Copper interstitials in crystals that contain silicon: defect formation energy and maximum shift of a host atom

Calculations with PBE in VASP 6.6.1 gave defect formation energy and maximum shift of a host atom for 12 copper interstitials in crystals that contain silicon, as tabulated below.

| crystal | crystal structure | defect | defect formation energy (eV) | max. shift of a host atom (Å) |
|---|---|---|---|---|
| MoSiC2 | P6_3mc | Cu interstitial, cell of 33 atoms | 1.3 | 0.8 |
| In2SiGeO7 | Cm | Cu interstitial, cell of 34 atoms | 2.8 | 0.8 |
| SiO2 | P3_121 | Cu interstitial, cell of 28 atoms | 4.5 | 0.4 |
| Si2P2O | Cmc2_1 | Cu interstitial, cell of 31 atoms | 1.3 | 0.2 |
| GeSiC2 | R3m | Cu interstitial, cell of 29 atoms | 4.4 | 0.1 |
| MoSi2C3 | P3m1 | Cu interstitial, cell of 25 atoms | 2.8 | 0.1 |
| Si2GeN4 | P2_1/m | Cu interstitial, cell of 29 atoms | 3.9 | 0.1 |
| Si7C | P-43m | Cu interstitial, cell of 33 atoms | 0.8 | 0.1 |
| Si | diamond | Cu interstitial, cell of 33 atoms | 1.5 | 0.1 |
| Si7Ge3 | R3m | Cu interstitial, cell of 31 atoms | 1.5 | 0.1 |
| Si4Ge | Cm | Cu interstitial, cell of 31 atoms | 1.5 | 0.1 |
| Si8GeSn | R3m | Cu interstitial, cell of 31 atoms | 1.4 | 0.1 |

No clear link between defect formation energy and maximum shift of a host atom appears in these data. Only neutral defects are considered. The atoms involved are exchanged with the pure elements.